VASP was used to calculate the minimum optical phonon frequency, formation energy, maximum zone-centre phonon frequency without LO shift and electronic permittivity of 13 crystals that contain niobium with PBEsol, and the results were entered in the table.

| crystal | min. optical phonon at Γ (cm⁻¹) | formation energy (eV/atom) | max. phonon at Γ, no LO shift (cm⁻¹) | electronic relative permittivity |
|---|---|---|---|---|
| Ba2Nb2O7 (C2/m) | 58.36 | -2.941 | 883 | 3.4 |
| Sr2NbGaO6 (Fm-3m) | -107.71 | -2.829 | 839 | 4.8 |
| NbAg3Te3Se (R3m) | 38.82 | -0.249 | 279 | 7.6 |
| YNbO4 (I4_1/a) | 100.95 | -3.295 | 785 | 4.9 |
| NbBiO4 (P2/c) | 69.24 | -2.229 | 731 | 7.0 |
| NbBiO4 (Cmmm) | -172.15 | -2.073 | 733 | 7.9 |
| LiNbO3 (C2/m) | 64.01 | -2.630 | 750 | 4.4 |
| NbInO4 (P2/c) | 115.87 | -2.354 | 791 | 5.3 |
| YNbO4 (P-4m2) | -191.64 | -3.083 | 648 | 6.7 |
| NbFeBi (half-Heusler) | 181.86 | -0.021 | 250 | 26.2 |
| Rb2NbSbO6 (Fm-3m) | 142.81 | -2.089 | 798 | 5.2 |
| Li3NbS4 (P-43m) | 86.09 | -1.126 | 483 | 3.1 |
| KBaHfNbO6 (F-43m) | 116.50 | -3.092 | 847 | 5.2 |

No crystal in the table exceeded Ba2Nb2O7 in maximum zone-centre phonon frequency without LO shift, which came to 883 cm⁻¹, and none fell below NbFeBi, at 250 cm⁻¹. A higher maximum zone-centre phonon frequency without LO shift mostly went together with a lower formation energy.

Not every crystal followed this tendency. Rb2NbSbO6, with a maximum zone-centre phonon frequency without LO shift of 798 cm⁻¹, had a higher maximum zone-centre phonon frequency without LO shift than YNbO4 (P-4m2) (648 cm⁻¹), yet its formation energy of -2.089 eV/atom was higher than the -3.083 eV/atom of YNbO4 (P-4m2). The tendency did not hold for Ba2Nb2O7 and YNbO4 (I4_1/a) either. Of the two, Ba2Nb2O7 had the higher maximum zone-centre phonon frequency without LO shift (883 cm⁻¹, against 785 cm⁻¹ for YNbO4 (I4_1/a)), and yet the formation energy of Ba2Nb2O7, -2.941 eV/atom, was higher than the -3.295 eV/atom of YNbO4 (I4_1/a). Taken separately, the 10 crystals that contain oxygen averaged 780 cm⁻¹ in maximum zone-centre phonon frequency without LO shift, while the others averaged 337 cm⁻¹.

In the table of phonon frequencies, negative values stood for imaginary frequencies, which showed that the structure was not stable in this form.